Calculated maximum shift of a host atom and maximum gap near the Fermi level of indium interstitials

The table lists the maximum shift of a host atom and maximum gap near the Fermi level of 10 indium interstitials, calculated with PBEsol in VASP.

| crystal | crystal structure | defect | max. shift of a host atom (Å) | max. gap near the Fermi level (eV) |
|---|---|---|---|---|
| InAlSb2 | R3m | In interstitial, cell of 29 atoms | 0.3 | 0.5 |
| Al2InSb3 | P3m1 | In interstitial, cell of 37 atoms | 0.3 | 0.4 |
| GaInO3 | R-3 | In interstitial, cell of 41 atoms | 0.5 | 1.2 |
| ScInO3 | R32 | In interstitial, cell of 41 atoms | 0.6 | 1.9 |
| AlInSn2O6 | R3 | In interstitial, cell of 41 atoms | 0.8 | 0.8 |
| Ga3InAsP3 | Cm | In interstitial, cell of 33 atoms | 1.6 | 0.7 |
| Cs2InAgCl6 | Fm-3m | In interstitial, cell of 31 atoms | 2.0 | 0.8 |
| Al2GaIn2P5 | Cm | In interstitial, cell of 31 atoms | 2.3 | 1.0 |
| Al4GaInAs6 | C222 | In interstitial, cell of 25 atoms | 2.4 | 0.4 |
| AlGa4InP6 | Cm | In interstitial, cell of 25 atoms | 2.5 | 0.8 |

Between the maximum shift of a host atom and the maximum gap near the Fermi level of these crystals there is no clear connection. The 3 crystals that contain phosphorus have a mean maximum shift of a host atom of 2.1 Å, the others one of 1.0 Å.